# Bulk modulus and Debye temperature of crystals of four elements

Each row is one of 10 crystals of four elements, with its bulk modulus and Debye temperature as calculated with PBEsol in the unnamed code.

```
crystal      structure  bulk modulus (GPa)  elastic Debye temperature (K)
ScAlIn2O6         C2/m              179.08                            575
Zn2Si2SbAs3         C2               69.45                            336
Zn2Sn2SbP3          C2               64.81                            305
HfTiNbN3          P3m1              297.39                            644
Ba2TiSnO6        Fm-3m              165.84                            547
LiYRhSb          F-43m              106.95                            348
Si3GeSn2N8          Cc              170.52                            591
TiTaW2Si4         Pmm2              197.56                            409
AlInAsP           P3m1               68.67                            323
La2ScInO6       P2_1/c              160.13                            455
```

Most of the time, the crystal with the higher bulk modulus is also the one with the higher Debye temperature. Take TiTaW2Si4 and Ba2TiSnO6, though. The bulk modulus of TiTaW2Si4 is higher, 197.56 GPa to 165.84 GPa, but its Debye temperature, at 409 K, is lower than the 547 K of Ba2TiSnO6.